### Crystals that contain gold compared by density of states near the Fermi level, formation energy and density

The table lists the density of states near the Fermi level, formation energy and density of 11 crystals that contain gold, calculated with HSE06 in the unnamed code.

| crystal | structure | DOS within 0.2 eV of the Fermi level (states/eV per atom) | formation energy (eV/atom) | density (g/cm³) |
|---|---|---|---|---|
| MgScAu2 | Heusler | 0.417 | -0.76 | 10.4 |
| CuAuPdSn2 | P3m1 | 0.268 | -0.26 | 10.6 |
| CdAu2SnTe4 | I-42m | 0.019 | -0.25 | 7.1 |
| AuPdSn4 | P4/mmm | 0.359 | -0.25 | 9.0 |
| CuAuSn | I4/mmm | 0.252 | -0.11 | 11.5 |
| In2CuAu2Sb | R3m | 0.310 | -0.10 | 10.0 |
| AuPb | NiAs type | 0.344 | -0.08 | 13.2 |
| V5Au | Cmmm | 0.533 | -0.06 | 9.1 |
| CoAu3 | Cu3Au type | 0.228 | -0.06 | 16.3 |
| AuBi | NiAs type | 0.385 | -0.02 | 13.2 |
| AuGe4 | Ccce | 0.329 | 0.24 | 8.5 |

No consistent trend connects the formation energy with the density of states near the Fermi level in the table. Splitting the table, the 4 crystals that contain tin average 0.225 states/eV per atom in density of states near the Fermi level, while the others average 0.364 states/eV per atom.